Listed here are the density of states near the Fermi level, Fermi velocity, mean nearest-neighbour distance and lattice parameter c of 6 crystals of the CdI2 type that contain nitrogen, each value calculated with PBEsol in VASP 6.6.1.

| crystal | DOS within 0.2 eV of the Fermi level (states/eV per atom) | mean Fermi velocity (×10⁵ m/s) | mean nearest-neighbour distance (Å) | c (Å) |
|---|---|---|---|---|
| Ti2N | 1.1 | 2.080 | 2.07 | 4.7463 |
| V2N | 0.6 | 4.037 | 1.98 | 4.3772 |
| Mo2N | 0.7 | 4.519 | 2.13 | 5.0929 |
| W2N | 0.7 | 4.572 | 2.16 | 5.3085 |
| Nb2N | 0.4 | 6.328 | 2.15 | 4.7962 |
| Ta2N | 0.4 | 6.566 | 2.16 | 4.8210 |

No crystal here has a lattice parameter c above that of W2N (5.3085 Å) or below that of V2N (4.3772 Å). In most pairs of crystals, the one with the larger mean nearest-neighbour distance also has the larger lattice parameter c. One deviation concerns Nb2N and Mo2N: with 2.15 Å against 2.13 Å, Nb2N has the larger mean nearest-neighbour distance, yet its lattice parameter c, 4.7962 Å, is smaller than the 5.0929 Å of Mo2N. For V2N 4.3772 Å, Nb2N 4.7962 Å, Ta2N 4.8210 Å, I find the lattice parameter c rising with each step down the group.